**Table of elastic constant C11, maximum zone-centre phonon frequency without LO shift, minimum optical phonon frequency and elastic constant C13 for crystals of four elements**

This table contains 8 crystals of four elements with their elastic constant C11, maximum zone-centre phonon frequency without LO shift, minimum optical phonon frequency and elastic constant C13, calculated with MACE-MPA-0 in MACE.

\begin{tabular}{lrrrrr}
\hline
crystal & structure & C11 (GPa) & max. phonon at Γ, no LO shift (cm⁻¹) & min. optical phonon at Γ (cm⁻¹) & C13 (GPa) \\
\hline
In2Cu2Ag2Au3 & P3m1 & 137.27 & 150 & 32.2 & 73 \\
AlAgSeS & R3m & 61.47 & 496 & 40.9 & 38 \\
Mg2Cd4Se3S3 & P3m1 & 67.58 & 299 & 24.2 & 31 \\
CaCu2PbSe4 & P4/mmm & 71.81 & 200 & 29.4 & 16 \\
Mg6TeSeS4 & R3 & 69.78 & 326 & 53.5 & 31 \\
CsRbICl & P4mm & 18.99 & 94 & 23.9 & 4 \\
Ti2MnCdO6 & R3 & 283.64 & 673 & 126.8 & 103 \\
NbAlW3N5 & P3m1 & 579.60 & 646 & 25.9 & 179 \\
\hline
\end{tabular}

The data show a general tendency for elastic constant C11 to increase as elastic constant C13 increases. AlAgSeS departs from the tendency relative to CaCu2PbSe4: elastic constant C13 38 GPa against 16 GPa, elastic constant C11 61.47 GPa against 71.81 GPa. Its elastic constant C11 is thus lower although its elastic constant C13 is higher.

Among the crystals listed, elastic constant C11 is highest for NbAlW3N5 and lowest for CsRbICl, with 579.60 GPa and 18.99 GPa respectively. The 4 crystals that contain selenium have a mean elastic constant C11 of 67.66 GPa. For the others, the mean is 254.88 GPa.